**Films that contain selenium: calculated band gap and ionisation energy**

Below we give the band gap and ionisation energy for 14 films that contain selenium, as calculated with HISS in the unnamed plane-wave code. The geometries stem from an earlier relaxation at the HSE06 level.

```
crystal            crystal structure    film  band gap (eV)  ionisation energy (eV)
Ag2SeO4(001)                    Fddd   9.4 Å          3.541                     8.1
Mg2CdSeS2(100)                Cmc2_1  12.3 Å          4.017                     7.2
Zn2Cd2SeS3(11-20)                R3m   8.0 Å          3.223                     6.9
Mg2ZnCdSe4(100)                I-42m   8.9 Å          1.457                     6.8
Cd2SeS(110)                    I-42d   8.4 Å          2.807                     6.8
ZnSe(11-20)                      R3m  10.0 Å          3.308                     6.7
CdHg2Se2S(100)                Cmc2_1   6.4 Å          2.628                     6.7
Zn3Hg2Se5(100)                  Imm2   4.1 Å          2.962                     6.5
Cd3Hg2SeS4(100)                I-4m2   8.3 Å          2.122                     6.4
ZnInAsSe(11-20)                  R3m   8.3 Å          2.334                     6.0
InHgPSe(11-20)                   R3m  10.5 Å          1.760                     6.0
Pb7Se2S5(100)                   C2/m   8.2 Å          1.884                     5.3
Ba2HfSe4(100)                 I4/mmm  12.8 Å          1.690                     5.1
CdSn4Se5(100)                   I4/m   9.3 Å          1.167                     4.8
```

The table spans band gap values between 1.167 eV, for CdSn4Se5(100), and 4.017 eV, for Mg2CdSeS2(100). A larger band gap mostly goes with a higher ionisation energy in this set. The trend does not hold for ZnInAsSe(11-20) and Mg2ZnCdSe4(100). Although the band gap of ZnInAsSe(11-20) is larger (2.334 eV against 1.457 eV), its ionisation energy is lower (6.0 eV against 6.8 eV).